Below are 9 films that contain silicon. Their density of states near the Fermi level and work function were computed at the LDA level with SIESTA 5.4.2. The crystal structures were relaxed beforehand with PBEsol.

| crystal | crystal structure | film | DOS within 0.2 eV of the Fermi level (states/eV per atom) | work function (eV) |
|---|---|---|---|---|
| PtIrSi2(010) | P2_1/m | 7.1 Å | 0.45 | 4.96 |
| VSiC2(11-20) | R3m | 4.6 Å | 0.41 | 4.91 |
| CoNi2Si6(001) | Immm | 17.0 Å | 0.17 | 4.90 |
| Ni2SiGe(110) | Pmm2 | 4.5 Å | 0.41 | 4.86 |
| NiPtSiGe(010) | Pmc2_1 | 17.7 Å | 0.39 | 4.82 |
| ZrCuSiP(100) | P4/nmm | 3.6 Å | 0.42 | 4.74 |
| HfNiSiGe(010) | P2_1/m | 7.3 Å | 0.71 | 4.43 |
| TaSi2(0001) | P6_222 | 8.7 Å | 0.74 | 4.29 |
| MgScPtSi(10-10) | P6_3mc | 3.7 Å | 1.07 | 2.22 |

Of all the crystals, MgScPtSi(10-10) has the highest density of states near the Fermi level, with 1.07 states/eV per atom. At the other end stands CoNi2Si6(001), with 0.17 states/eV per atom. The work function and the density of states near the Fermi level are roughly opposed here. A larger work function generally comes with a lower density of states near the Fermi level. An exception to the trend: PtIrSi2(010) has a larger work function than NiPtSiGe(010) (4.96 eV against 4.82 eV), but a higher density of states near the Fermi level (0.45 states/eV per atom against 0.39 states/eV per atom).